Band gaps for crystals with the fluorite structure that contain fluorine

The table lists band gaps for 7 crystals with the fluorite structure that contain fluorine, calculated with G0W0@PBE in ABINIT. The crystal structures were relaxed beforehand with PBEsol. Unlike the other values, the mean atomic mass is not computed. It is derived from the formula.

<table>
<tr><th>crystal</th><th>band gap (eV)</th><th>mean atomic mass (u)</th></tr>
<tr><td>CaF2</td><td>10.67</td><td>26</td></tr>
<tr><td>MgF2</td><td>10.29</td><td>21</td></tr>
<tr><td>SrF2</td><td>10.24</td><td>42</td></tr>
<tr><td>BaF2</td><td>9.68</td><td>58</td></tr>
<tr><td>PbF2</td><td>6.45</td><td>82</td></tr>
<tr><td>CdF2</td><td>5.59</td><td>50</td></tr>
<tr><td>HgF2</td><td>2.51</td><td>80</td></tr>
</table>

Of the crystals listed, CaF2 has the largest band gap and HgF2 the smallest. Mean atomic mass and band gap tend to move in opposite directions: where mean atomic mass is higher, band gap is mostly smaller. CaF2 and MgF2 depart from this. The mean atomic mass of CaF2 is higher (26 u against 21 u), but its band gap is larger (10.67 eV against 10.29 eV). The series MgF2 10.29 eV, CaF2 10.67 eV, SrF2 10.24 eV, BaF2 9.68 eV replaces one element by the next below it in its group. The band gap rises at some steps and falls at others.